### Comparing band gaps among crystals of two elements

The following table gives calculated values for the band gaps of 8 crystals of two elements. The calculations were carried out in VASP with LC-ωPBE. These calculations start from crystal structures that had been relaxed with r2SCAN. We should point out that the mean atomic mass is simply obtained from the formula and was not calculated.

| crystal | structure | band gap (eV) | mean atomic mass (u) |
|---|---|---|---|
| HgTe | zinc blende | 4.12 | 164.09 |
| SiTe2 | I-42d | 6.10 | 94.43 |
| AuP2 | P2_1/c | 4.50 | 86.31 |
| SiSe2 | I-42d | 8.16 | 62.01 |
| SiGe | zinc blende | 5.30 | 50.36 |
| SiS2 | I-42d | 9.23 | 30.74 |
| MgO | rock salt | 12.29 | 20.15 |
| SiC | R3m | 9.34 | 20.05 |

When we compare band gap and mean atomic mass, we find that they tend to move in opposite directions: a larger band gap mostly goes with a lower mean atomic mass. The tendency does not hold for every pair. Compare SiTe2 and AuP2: SiTe2 has the larger band gap (6.10 eV against 4.50 eV), while its mean atomic mass is higher (94.43 u against 86.31 u). The series SiS2 9.23 eV, SiSe2 8.16 eV, SiTe2 6.10 eV is instructive. Only one element changes, moving down a group of the periodic table, and the band gap falls at every step.